### The maximum shift of a host atom, gap between filled and empty levels and maximum atomic spin moment of point defects in crystals that contain oxygen

Calculated with PW91 in SIESTA, the maximum shift of a host atom, gap between filled and empty levels and maximum atomic spin moment of 10 point defects in crystals that contain oxygen are set out below.

```
crystal    crystal structure                            defect  max. shift of a host atom (Å)  gap between filled and empty levels (eV)  max. spin moment of an atom (μB)
SnO2                P4_2/mnm      Sn vacancy, cell of 23 atoms                          0.054                                     0.000                             0.651
MgZnO2                  R-3m      Zn vacancy, cell of 27 atoms                          0.146                                     0.000                             0.175
Mg2ZnCdO4               P3m1      Cd vacancy, cell of 31 atoms                          0.486                                     0.042                             0.506
ZrHfO4                 P-4m2      Hf vacancy, cell of 23 atoms                          0.206                                     0.201                             0.725
SrMoO4                I4_1/a      Sr vacancy, cell of 23 atoms                          0.334                                     0.000                             0.471
KNa2AuO2                Pnnm       K vacancy, cell of 23 atoms                          0.165                                     0.000                             0.143
TiO2                P4_2/mnm      Ti vacancy, cell of 23 atoms                          0.544                                     0.140                             0.903
LiPbIO                  C2/m  I interstitial, cell of 25 atoms                          1.475                                     0.281                             0.341
CaMgZnO3                P3m1      Zn vacancy, cell of 23 atoms                          0.283                                     0.103                             0.486
MgCO3                   R-3c      Mg vacancy, cell of 39 atoms                          0.134                                     0.000                             0.159
```

There is a general tendency for a larger gap between filled and empty levels to be accompanied by a larger maximum shift of a host atom. The tendency does not hold for the Hf vacancy in ZrHfO4 and the Cd vacancy in Mg2ZnCdO4. Here the crystal with the larger gap between filled and empty levels, the Hf vacancy in ZrHfO4 (0.201 eV against 0.042 eV), has the smaller maximum shift of a host atom (0.206 Å against 0.486 Å). At 1.475 Å, the maximum shift of a host atom of the I interstitial in LiPbIO is the largest in the table. The maximum shift of a host atom of the Sn vacancy in SnO2, at 0.054 Å, is the smallest.